The table below lists the maximum zone-centre phonon frequency without LO shift, Poisson's ratio and volume per atom of 7 crystals that contain lead, all calculated with PET-MAD-S 1.6 in UPET 0.3.1.

```
crystal	max. phonon at Γ, no LO shift (cm⁻¹)	Poisson's ratio	volume per atom (Å³)
OsPb (P2_13)	170.65	0.363	18.940
V2Pb2O7 (Fd-3m)	649.92	0.324	12.216
Si5PbC6 (P3m1)	900.37	0.203	11.603
Zr2Pb2N3F3 (Pmmm)	795.28	0.314	15.078
GeSn6Pb9 (R3m)	175.38	0.328	38.017
Li2PbSbP (P4mm)	404.15	0.404	23.436
CuPbPF (P4/mmm)	363.06	0.304	19.108
```

A larger volume per atom generally goes along with a lower maximum zone-centre phonon frequency without LO shift in this set. An example of an exception is provided by Li2PbSbP and OsPb. The volume per atom is larger for Li2PbSbP (23.436 Å³) than for OsPb (18.940 Å³), but the maximum zone-centre phonon frequency without LO shift is higher for Li2PbSbP, at 404.15 cm⁻¹ against 170.65 cm⁻¹. The volume per atom ranges from 11.603 Å³ for Si5PbC6 to 38.017 Å³ for GeSn6Pb9.